Crystals of three elements: calculated minimum direct gaps

For 18 crystals of three elements, we calculated the minimum direct gaps using LDA as implemented in GPAW, and the results are collected here. The geometries used here come from earlier relaxations with PBEsol. The mean atomic mass is set by the formula, not by the calculations.

```
crystal          structure  mean atomic mass (u)  minimum direct gap (eV)
Zn2HgTe3              P3m1                   119                      0.1
Cs2HgBr4              P2_1                   112                      2.2
GaAgTe2              I-42d                   108                      0.2
LiPbBr3   cubic perovskite                    91                      1.3
RbTlO2                R-3m                    80                      1.0
SrCd2P2              P-3m1                    75                      0.7
PbZrO3                P4mm                    69                      2.5
Ga3As2P               Pmm2                    65                      0.7
Ga2InP3              I-4m2                    58                      1.1
TiSn3S8               R-3m                    55                      0.4
MgSiAs2              I-42d                    51                      1.1
ScTaO4                Cmmm                    48                      2.5
GaInO3            P6_3/mmc                    47                      1.7
GaInO3                 R3m                    47                      1.5
HfTi2O6                 C2                    41                      3.9
Mg2ZnS3              P-3m1                    35                      2.0
AlGa2N3             Cmc2_1                    35                      2.8
LiGaO2            I4_1/amd                    27                      3.7
```

The minimum direct gap and the mean atomic mass broadly move in opposite directions: where the minimum direct gap is larger, the mean atomic mass is mostly lower. The trend does not hold for Cs2HgBr4 and TiSn3S8. Although Cs2HgBr4 has the larger minimum direct gap (2.2 eV versus 0.4 eV), its mean atomic mass of 112 u is higher than the 55 u of TiSn3S8. Likewise, PbZrO3 combines a larger minimum direct gap than GaInO3 (R3m) (2.5 eV compared with 1.5 eV) with a mean atomic mass that is higher (69 u compared with 47 u). The 7 crystals that contain oxygen have a mean minimum direct gap of 2.4 eV, compared with 1.1 eV for the rest. The minimum direct gap is largest for HfTi2O6 (3.9 eV) and smallest for Zn2HgTe3 (0.1 eV).